## Density of states near the Fermi level, distance to the site's neighbours, change in volume per atom and substitution energy of gallium-doped crystals

The table lists the density of states near the Fermi level, distance to the site's neighbours, change in volume per atom and substitution energy of 9 gallium-doped crystals. All values were calculated with r2SCAN in VASP.

```
crystal   crystal structure                      defect  DOS within 0.4 eV of the Fermi level (states/eV per atom)  mean distance to neighbours (Å)  change in volume (%)  substitution energy (eV)
Mg                      fcc  Ga-doped, cell of 27 atoms                                                        0.4                             3.11                -1.443                    -0.258
V2AlC              P6_3/mmc  Ga-doped, cell of 32 atoms                                                        0.5                             2.80                -0.064                     0.057
Al5Mo                P6_322  Ga-doped, cell of 36 atoms                                                        0.2                             2.78                 0.077                     0.458
In2Pt          antifluorite  Ga-doped, cell of 24 atoms                                                        0.4                             2.68                -1.207                     0.188
CaSi2                  R-3m  Ga-doped, cell of 48 atoms                                                        0.1                             2.48                 0.564                    -0.049
AlNi              CsCl type  Ga-doped, cell of 32 atoms                                                        0.4                             2.48                 0.128                     0.633
W2B                  I4/mcm  Ga-doped, cell of 24 atoms                                                        0.5                             2.48                 2.986                     2.334
Si5Ge2Sn               P3m1  Ga-doped, cell of 32 atoms                                                        0.1                             2.39                -0.102                    -0.101
Co2NiSi6              P-3m1  Ga-doped, cell of 36 atoms                                                        0.3                             2.38                 0.758                     0.696
```

The substitution energy ranges from -0.258 eV for Ga-doped Mg to 2.334 eV for Ga-doped W2B. Crystals with a larger change in volume per atom mostly have a higher substitution energy as well. Compare Ga-doped CaSi2 with Ga-doped Al5Mo. The change in volume per atom is larger for Ga-doped CaSi2 (0.564 % against 0.077 %). The substitution energy is lower for Ga-doped CaSi2 (-0.049 eV against 0.458 eV). This runs against the tendency.

The defects are neutral. Their energies are for atoms exchanged with the pure elements.